# Outward shift of the neighbours, maximum shift of a host atom, maximum atomic spin moment and maximum gap near the Fermi level of point defects in crystals that contain chlorine: calculated values

The following table covers 10 point defects in crystals that contain chlorine. The outward shift of the neighbours, maximum shift of a host atom, maximum atomic spin moment and maximum gap near the Fermi level given there were calculated in Quantum ESPRESSO with PBE.

```
crystal   crystal structure                                                                 defect  mean outward shift of neighbours (Å)  max. shift of a host atom (Å)  max. spin moment of an atom (μB)  max. gap near the Fermi level (eV)
CsK3Cl4               Pm-3m                                            K vacancy, cell of 31 atoms                                 0.220                           0.22                              0.09                                4.87
K3BrCl2               P-6m2                             K vacancy (next to 6 Cl), cell of 23 atoms                                 0.190                           0.46                              0.14                                4.72
CdCl2                     –                                    Cd vacancy, sheet, cell of 35 atoms                                 0.143                           0.15                              0.18                                3.87
Au2BrCl              I4_1md  Cl vacancy, −2.4% biaxial strain in the (001) plane, cell of 31 atoms                                 0.137                           0.84                              0.11                                1.33
K3Mn2Cl7             I4/mmm                             K vacancy (12-fold site), cell of 23 atoms                                 0.015                           0.12                              4.18                                0.99
CsClO4                F-43m                                           Cs vacancy, cell of 23 atoms                                 0.010                           0.01                              0.06                                5.47
CsSrCl3                Cmcm                             Cl vacancy (5-fold site), cell of 29 atoms                                 0.007                           0.02                              0.03                                4.08
BaBrCl               P4/nmm                                           Br vacancy, cell of 23 atoms                                -0.011                           0.07                              0.03                                3.59
CsRbClF                P4mm                                           Cl vacancy, cell of 31 atoms                                -0.013                           0.07                              0.02                                3.94
CsMgCl3            P6_3/mmc                                           Cl vacancy, cell of 29 atoms                                -0.036                           0.11                              0.06                                3.55
```

- Of the crystals in the table, the K vacancy in CsK3Cl4 has the largest outward shift of the neighbours, at 0.220 Å, and the Cl vacancy in CsMgCl3 has the smallest outward shift of the neighbours, at -0.036 Å.
- Crystals with a larger maximum atomic spin moment tend, on the whole, to have a larger outward shift of the neighbours as well.
- For the K vacancy in K3Mn2Cl7 and the K vacancy in CsK3Cl4 the tendency is reversed. The maximum atomic spin moment is 4.18 μB for the K vacancy in K3Mn2Cl7 and 0.09 μB for the K vacancy in CsK3Cl4, while the outward shift of the neighbours is 0.015 Å and 0.220 Å, so that the outward shift of the neighbours of the K vacancy in K3Mn2Cl7 is smaller despite its larger maximum atomic spin moment.
- The 3 crystals that contain potassium have a mean outward shift of the neighbours of 0.142 Å, the others one of 0.034 Å.